Computed values for crystals of space group C2/c: mean nearest-neighbour distance, density and minimum direct gap

Listed here are 13 crystals of space group C2/c with their mean nearest-neighbour distance, density and minimum direct gap, all calculated with r2SCAN using VASP.

| crystal | mean nearest-neighbour distance (Å) | density (g/cm³) | minimum direct gap (eV) |
|---|---|---|---|
| K2P4S7 | 2.27 | 2.1 | 1.8 |
| Li7NbAs4 | 2.55 | 3.3 | 1.8 |
| SrSe2C2N2 | 1.57 | 3.4 | 3.8 |
| Al4CdO7 | 1.79 | 3.8 | 3.8 |
| NbPO5 | 1.64 | 3.8 | 3.4 |
| SiGe2 | 2.39 | 4.4 | 0.9 |
| NiP2 | 2.19 | 4.6 | 0.6 |
| YAl2N3 | 2.02 | 4.7 | 2.6 |
| Na2PbO2 | 2.20 | 4.9 | 2.4 |
| Ag3AsS3 | 2.36 | 5.4 | 2.0 |
| YTaSe4 | 2.56 | 6.5 | 0.6 |
| YGa2N3 | 2.09 | 6.6 | 2.1 |
| YIn2N3 | 2.32 | 7.5 | 1.5 |

- The minimum direct gaps and mean nearest-neighbour distances broadly run in opposite directions: crystals with a larger minimum direct gap mostly show a smaller mean nearest-neighbour distance.
- One departure from the tendency involves Li7NbAs4 and NiP2. Although Li7NbAs4 has the larger minimum direct gap of the two, at 1.8 eV against 0.6 eV, its mean nearest-neighbour distance of 2.55 Å is larger than the 2.19 Å of NiP2.
- Replacing one element by the next in its group lowers the minimum direct gap each time: YAl2N3 2.6 eV, YGa2N3 2.1 eV, YIn2N3 1.5 eV.
- Taking the 3 crystals that contain oxygen separately gives a mean minimum direct gap of 3.2 eV, while the remaining crystals average 1.8 eV.